# Crystals with the cubic Laves structure: density and lattice parameter a

This brief covers 7 crystals with the cubic Laves structure. The density and lattice parameter a in the table come from my LDA calculations in VASP 6.6.1. The mean atomic mass is not a calculated result. It follows directly from the formula.

```
crystal  density (g/cm³)  mean atomic mass (u)  a (Å)
Au2Bi               16.3                   201   7.89
YPt2                14.8                   160   7.55
YbRh2               12.7                   126   7.34
ZrMo2                8.9                    94   7.49
RbBi2                8.0                   168   9.44
MgZn2                5.7                    52   7.14
ScAl2                3.2                    33   7.46
```

I find the largest lattice parameter a for RbBi2 (9.44 Å) and the smallest for MgZn2 (7.14 Å). Where the lattice parameter a is larger, the mean atomic mass is usually higher too.

ZrMo2 and YbRh2 do not fit the tendency. With 7.49 Å against 7.34 Å, ZrMo2 has the larger lattice parameter a, while its mean atomic mass of 94 u is lower than the 126 u of YbRh2. YPt2 and ScAl2 share almost the same lattice parameter a, at 7.55 Å and 7.46 Å, but their mean atomic mass differs, 160 u for YPt2 and 33 u for ScAl2.